**Table: surface energy and density of states near the Fermi level of films that contain cadmium**

Calculated surface energy and density of states near the Fermi level for 8 films that contain cadmium are tabulated here. Method: PBEsol, program: unnamed code.

| crystal | crystal structure | film | surface energy (J/m²) | DOS within 0.2 eV of the Fermi level (states/eV per atom) |
|---|---|---|---|---|
| CsCd4As3(11-20) | R-3m | 6.7 Å | 0.4 | 0.16 |
| ZnCdO2(110) | P4/mmm | 6.8 Å | 0.5 | 0.08 |
| Cd4TeS3(11-20) | R-3m | 9.7 Å | 0.6 | 0.21 |
| CdSe(110) | rock salt | 6.0 Å | 0.7 | 0.35 |
| CdO(001) | rock salt | 18.8 Å | 0.7 | 0.21 |
| La2CdPd2(101) | P4/mbm | 7.0 Å | 1.2 | 0.88 |
| NbCd3(111) | Cu3Au type | 4.9 Å | 1.3 | 1.07 |
| Cd5HgO6(010) | C2/m | 10.0 Å | 1.4 | 0.23 |

Crystals with a higher surface energy mostly have a higher density of states near the Fermi level. Cd5HgO6(010) and La2CdPd2(101) run against this: Cd5HgO6(010) has the higher surface energy (1.4 J/m² against 1.2 J/m²), yet its density of states near the Fermi level is lower, 0.23 states/eV per atom against 0.88 states/eV per atom. The surface energy is highest for Cd5HgO6(010) and lowest for CsCd4As3(11-20), at 1.4 J/m² and 0.4 J/m².